### A table of band gap and mean nearest-neighbour distance for films with (11-20) faces that contain sulfur

For 10 films with (11-20) faces that contain sulfur, the table gives the band gap and mean nearest-neighbour distance. These are calculated values, obtained with PBE in Quantum ESPRESSO.

```
crystal            crystal structure                   film  band gap (eV)  mean nearest-neighbour distance (Å)
Sn5Se3S2(11-20)                 R-3m                  8.4 Å            0.9                                2.730
NaScTeS(11-20)                   R3m                  6.0 Å            1.0                                2.647
CdHgS2(11-20)                      –  8 Å, S at the surface            1.1                                2.508
Zn2Hg2SeS3(11-20)               P3m1                 10.2 Å            1.2                                2.402
Cd5Te2Se2S(11-20)                R3m                  6.7 Å            1.4                                2.640
CdPbSeS(11-20)                   R3m                  8.3 Å            1.5                                2.615
ScTlS2(11-20)               P6_3/mmc                  7.6 Å            1.8                                2.615
NaBiSeS(11-20)                   R3m                  4.1 Å            2.1                                2.626
MgZnSeS(11-20)                  P3m1                  8.1 Å            2.6                                2.372
La2SO2(11-20)                  P-3m1                  4.1 Å            2.8                                2.351
```

In this table, Sn5Se3S2(11-20) has the largest mean nearest-neighbour distance, at 2.730 Å, and La2SO2(11-20) the smallest, at 2.351 Å. As a rule, the mean nearest-neighbour distance is smaller where the band gap is larger, with some exceptions. One exception is NaBiSeS(11-20), with a band gap of 2.1 eV and a mean nearest-neighbour distance of 2.626 Å, compared with Zn2Hg2SeS3(11-20), with a band gap of 1.2 eV and a mean nearest-neighbour distance of 2.402 Å. Its band gap is larger, but its mean nearest-neighbour distance is larger.